Below are 10 crystals of space group I4/mmm. Their maximum instantaneous d-shell moment and quasiparticle mass enhancement come from calculations with PBEsol+DMFT in w2dynamics. The relaxation of the structures was done beforehand, with r2SCAN. The calculations assume a paramagnet at 600 K.

\begin{tabular}{lrr}
\hline
crystal & max. instantaneous moment of a d shell (μB) & mass enhancement \\
\hline
Ba2MoO4 & 1.913 & 2.21 \\
Cr4Al3 & 2.153 & 1.58 \\
Al2Ni5Cu & 1.002 & 1.51 \\
Ca2NbO4 & 1.490 & 1.35 \\
Ni4Ir5 & 1.062 & 1.34 \\
Nb2V & 1.916 & 1.26 \\
InNi4Sn2Sb & 0.949 & 1.24 \\
ZrNi2Si2 & 0.966 & 1.14 \\
Pt2Rh & 1.302 & 1.14 \\
Au3Pd & 0.622 & 1.01 \\
\hline
\end{tabular}

The quasiparticle mass enhancement is largest for Ba2MoO4, at 2.21. It is smallest for Au3Pd, at 1.01. There is a trend in the table. Crystals with a larger quasiparticle mass enhancement tend to have a larger maximum instantaneous d-shell moment. Compare Al2Ni5Cu with Nb2V. The quasiparticle mass enhancement is larger for Al2Ni5Cu (1.51) than for Nb2V (1.26). But the maximum instantaneous d-shell moment of Al2Ni5Cu (1.002 μB) is smaller than that of Nb2V (1.916 μB).